### Density, mean nearest-neighbour distance and band gap of crystals of space group Cmcm from calculation

We calculate the density, mean nearest-neighbour distance and band gap of 17 crystals of space group Cmcm with WC, using SIESTA, and collect the results in the table below. The column with the mean atomic mass follows from the formula and does not depend on the calculations.

\begin{tabular}{lrrrr}
\hline
crystal & density (g/cm³) & mean nearest-neighbour distance (Å) & mean atomic mass (u) & band gap (eV) \\
\hline
LaAu & 10.612 & 3.08 & 167.9 & 0.000 \\
SrPb & 6.897 & 3.27 & 147.4 & 0.000 \\
Re3B & 19.174 & 2.22 & 142.4 & 0.000 \\
TlCdI3 & 6.505 & 3.07 & 139.5 & 1.964 \\
KAuS & 5.617 & 2.62 & 89.4 & 1.999 \\
BaBiClO2 & 6.353 & 2.52 & 82.8 & 3.154 \\
K2AuP & 4.636 & 2.84 & 76.5 & 0.866 \\
VSe & 6.223 & 2.58 & 65.0 & 0.469 \\
K2AgP & 3.270 & 2.89 & 54.3 & 1.169 \\
MoB & 8.644 & 2.08 & 53.4 & 0.000 \\
CaCuSeO & 5.151 & 2.21 & 49.6 & 0.000 \\
K2CuP & 2.826 & 2.77 & 43.2 & 1.101 \\
Ga2O3 & 6.638 & 1.98 & 37.5 & 1.141 \\
Mg3SeS2 & 3.167 & 2.62 & 36.0 & 3.033 \\
CaSi & 2.449 & 2.75 & 34.1 & 0.000 \\
MgSiO3 & 4.038 & 1.86 & 20.1 & 4.789 \\
Li & 0.568 & 3.05 & 6.9 & 0.000 \\
\hline
\end{tabular}

In this table the mean nearest-neighbour distance does not follow the band gap in any clear way.

Measured band gaps are usually larger than those that WC gives.